For 14 crystals of three elements, the table gives the band gaps as calculated with PBE+D3 in GPAW 26.7.0. All crystal structures had been relaxed with another method, r2SCAN, before these runs. The mean atomic mass column is derived from the formula, not computed.

```json
[
  {"crystal": "Be2CdGe2", "structure": "P4/nmm", "mean atomic mass (u)": 55, "band gap (eV)": 0.0},
  {"crystal": "Cd5PbS6", "structure": "Cm", "mean atomic mass (u)": 80, "band gap (eV)": 1.1},
  {"crystal": "InCu6Bi", "structure": "Pmm2", "mean atomic mass (u)": 88, "band gap (eV)": 0.0},
  {"crystal": "MgSiO3", "structure": "R-3", "mean atomic mass (u)": 20, "band gap (eV)": 6.3},
  {"crystal": "KBiS2", "structure": "R-3m", "mean atomic mass (u)": 78, "band gap (eV)": 1.4},
  {"crystal": "LiZnSb", "structure": "P6_3mc", "mean atomic mass (u)": 65, "band gap (eV)": 0.5},
  {"crystal": "AlGaBi2", "structure": "Pmc2_1", "mean atomic mass (u)": 129, "band gap (eV)": 0.0},
  {"crystal": "LiAuCl2", "structure": "R-3m", "mean atomic mass (u)": 69, "band gap (eV)": 0.8},
  {"crystal": "AuTe2I", "structure": "Pmma", "mean atomic mass (u)": 145, "band gap (eV)": 0.0},
  {"crystal": "SiGeO4", "structure": "Pmma", "mean atomic mass (u)": 27, "band gap (eV)": 4.1},
  {"crystal": "LiAgCl2", "structure": "R-3m", "mean atomic mass (u)": 46, "band gap (eV)": 2.5},
  {"crystal": "Ca3LaPb8", "structure": "P-4m2", "mean atomic mass (u)": 160, "band gap (eV)": 0.0},
  {"crystal": "KBaI3", "structure": "P4/mbm", "mean atomic mass (u)": 111, "band gap (eV)": 3.3},
  {"crystal": "In3Ag3Bi2", "structure": "Pm", "mean atomic mass (u)": 136, "band gap (eV)": 0.0}
]
```

Crystals with a larger band gap mostly have a lower mean atomic mass. Compare KBaI3 and Be2CdGe2: the band gap of KBaI3 is larger (3.3 eV against 0.0 eV), but its mean atomic mass is higher (111 u against 55 u).